# Crystals of space group I-4m2: maximum zone-centre phonon frequency without LO shift and density

The following values of maximum zone-centre phonon frequency without LO shift and density were calculated for 12 crystals of space group I-4m2 with PET-OMAD-S+D3(BJ), using UPET 0.3.1. The column of mean atomic mass follows from composition alone.

\begin{tabular}{lrrr}
\hline
crystal & max. phonon at Γ, no LO shift (cm⁻¹) & mean atomic mass (u) & density (g/cm³) \\
\hline
Hg5Te3Se2 & 161.5 & 154.4 & 8.24 \\
Zn3Hg2Te5 & 199.4 & 123.5 & 6.98 \\
ZnCd2Te3 & 186.6 & 112.2 & 6.03 \\
Cd5Te3Se2 & 187.3 & 110.3 & 5.99 \\
SnBiSbSe4 & 160.4 & 109.3 & 6.84 \\
Zn5Te3Se2 & 227.8 & 86.8 & 5.81 \\
Al2InSbAs2 & 355.8 & 73.4 & 4.72 \\
RbMg2AsSe & 328.5 & 57.6 & 3.12 \\
Al2BSbAs2 & 565.8 & 56.1 & 4.48 \\
AlGa2As2N & 465.3 & 55.0 & 5.11 \\
Zn2BeSeS2 & 559.0 & 47.1 & 4.38 \\
Al5SbAs2P2 & 441.6 & 46.8 & 3.48 \\
\hline
\end{tabular}

At 565.8 cm⁻¹, the maximum zone-centre phonon frequency without LO shift of Al2BSbAs2 is the highest in the set. That of SnBiSbSe4, 160.4 cm⁻¹, is the lowest. In most cases, a higher maximum zone-centre phonon frequency without LO shift goes with a lower mean atomic mass.

The tendency does not hold for Zn3Hg2Te5 and SnBiSbSe4. Although Zn3Hg2Te5 has the higher maximum zone-centre phonon frequency without LO shift, 199.4 cm⁻¹ compared with 160.4 cm⁻¹, its mean atomic mass of 123.5 u is higher than the 109.3 u of SnBiSbSe4. Down one group of the periodic table, the series Zn5Te3Se2 227.8 cm⁻¹, Cd5Te3Se2 187.3 cm⁻¹, Hg5Te3Se2 161.5 cm⁻¹ shows a maximum zone-centre phonon frequency without LO shift that falls step by step. For the 5 crystals that contain tellurium, the mean maximum zone-centre phonon frequency without LO shift is 192.5 cm⁻¹. For the remaining crystals it is 410.9 cm⁻¹.